# Work function and density of states near the Fermi level for films with (111) faces

The data set covers 8 films with (111) faces. Their work function and density of states near the Fermi level are computed values, from PBE calculations run in GPAW 26.7.0 with local orbitals. Before these calculations, all geometries had been optimised using PBEsol.

```
crystal,crystal structure,film,work function (eV),DOS within 0.2 eV of the Fermi level (states/eV per atom)
Nb(111),–,"8 Å, Nb at the surface",3.8,1.28
Ta2Nb7(111),–,"8 Å, Ta at the surface",3.8,1.24
Co(111),fcc,10.0 Å,3.9,1.14
Mg6Sc5In9(111),–,"13 Å, Mg at the surface",3.8,0.80
ScIn3(111),–,"13 Å, In at the surface",4.0,0.55
Sc5Al6In9(111),–,"13 Å, Al at the surface",4.1,0.51
Sc5Ga6In9(111),–,"13 Å, Ga at the surface",4.0,0.48
Cu(111),fcc,8.2 Å,4.5,0.30
```

Sorting the table by density of states near the Fermi level shows that the work function is mostly smaller where the density of states near the Fermi level is higher, though not in every case. One counter-example is Co(111), whose density of states near the Fermi level of 1.14 states/eV per atom is higher than the 0.80 states/eV per atom of Mg6Sc5In9(111). Even so, its work function is larger, at 3.9 eV compared with 3.8 eV.